Computed formation energy and volume per atom of crystals that contain phosphorus

The table lists the formation energy and volume per atom of 9 crystals that contain phosphorus, calculated with PW91 in GPAW.

| crystal | formation energy (eV/atom) | volume per atom (Å³) |
|---|---|---|
| Mg3P2 (Pn-3m) | -0.55 | 21.783 |
| Ga2InP3 (P3m1) | -0.34 | 22.859 |
| Al2SbP (Pmn2_1) | -0.40 | 24.982 |
| Al3As2P (I-4m2) | -0.57 | 22.578 |
| AlGa2P3 (P3m1) | -0.51 | 21.118 |
| GaInAsP (P3m1) | -0.30 | 25.106 |
| In3As2P (I-4m2) | -0.25 | 28.259 |
| YScP2 (P4/mmm) | -1.59 | 20.843 |
| YPbPS (P4/mmm) | -1.09 | 24.548 |

Of all entries, In3As2P reaches the largest volume per atom (28.259 Å³), while YScP2 stays at the smallest (20.843 Å³). The table shows a tendency for the formation energy to increase with the volume per atom. YPbPS breaks the pattern relative to AlGa2P3. Its volume per atom is larger (24.548 Å³ against 21.118 Å³), and still its formation energy is lower (-1.09 eV/atom against -0.51 eV/atom). Compare AlGa2P3 and YScP2: similar volumes per atom (21.118 Å³, 20.843 Å³), clearly different formation energies (-0.51 eV/atom, -1.59 eV/atom). The 3 crystals that contain indium have a mean volume per atom of 25.408 Å³, the others one of 22.642 Å³.